## Calculated mean nearest-neighbour distance and surface energy of films with (010) faces

This section reports the mean nearest-neighbour distance and surface energy of 6 films with (010) faces. The values were calculated with SevenNet, using SevenNet-l3i5.

| crystal | crystal structure | film | mean nearest-neighbour distance (Å) | surface energy (J/m²) |
|---|---|---|---|---|
| TiMo(010) | Cmmm | 9.2 Å | 2.695 | 1.874 |
| CoAs(010) | Pnma | 7.0 Å | 2.313 | 1.162 |
| TaMo4(010) | Fmmm | 6.8 Å | 2.697 | 2.276 |
| Hf4CN(010) | Cmmm | 7.5 Å | 2.219 | 1.160 |
| Ta2O5(010) | Pmmn | 19.5 Å | 1.930 | 0.662 |
| GaCuSeS(010) | Cc | 11.5 Å | 2.306 | 0.368 |

Of the crystals listed, TaMo4(010) has the largest mean nearest-neighbour distance, 2.697 Å, and Ta2O5(010) has the smallest mean nearest-neighbour distance, 1.930 Å. The surface energies roughly follow the mean nearest-neighbour distances, with the higher surface energies found mostly among the crystals of larger mean nearest-neighbour distance. Compare GaCuSeS(010) and Hf4CN(010): the mean nearest-neighbour distance is larger for GaCuSeS(010) (2.306 Å against 2.219 Å), whereas the surface energy of GaCuSeS(010) is lower (0.368 J/m² against 1.160 J/m²). This does not follow the tendency. CoAs(010) and GaCuSeS(010) have nearly the same mean nearest-neighbour distance (2.313 Å and 2.306 Å) but clearly different surface energies (1.162 J/m² and 0.368 J/m²).